Calculated with PBEsol in VASP 6.6.1, the density of states near the Fermi level, distance to the site's neighbours and change in volume per atom of 6 point defects in crystals that contain carbon are collected in the table below.

\begin{tabular}{lrrrrr}
\hline
crystal & crystal structure & defect & DOS within 0.4 eV of the Fermi level (states/eV per atom) & mean distance to neighbours (Å) & change in volume (\%) \\
\hline
Nb2C & CdI2 type & 25\% N & 0.46 & 2.170 & -0.65 \\
Ta3Nb2C5 & C2/m & 16.7\% Hf & 0.33 & 2.251 & 0.94 \\
ZrTi2CN2 & P3m1 & 25\% B & 0.32 & 2.233 & 3.07 \\
Hf2Ti2WC5 & R3m & 20\% B & 0.30 & 2.301 & 2.08 \\
Si4Ge3C & R3m & 6.25\% In & 0.14 & 2.517 & 1.79 \\
Si14GeC & P3m1 & As-doped, cell of 64 atoms & 0.10 & 2.402 & 0.04 \\
\hline
\end{tabular}

Crystals with a larger distance to the site's neighbours mostly have a lower density of states near the Fermi level. The tendency fails for Ta3Nb2C5 with 16.7% Hf and ZrTi2CN2 with 25% B. Although Ta3Nb2C5 with 16.7% Hf has the larger distance to the site's neighbours, 2.251 Å against 2.233 Å, its density of states near the Fermi level of 0.33 states/eV per atom is higher than the 0.32 states/eV per atom of ZrTi2CN2 with 25% B. Si4Ge3C with 6.25% In has the largest distance to the site's neighbours, 2.517 Å, while Nb2C with 25% N has the smallest, 2.170 Å.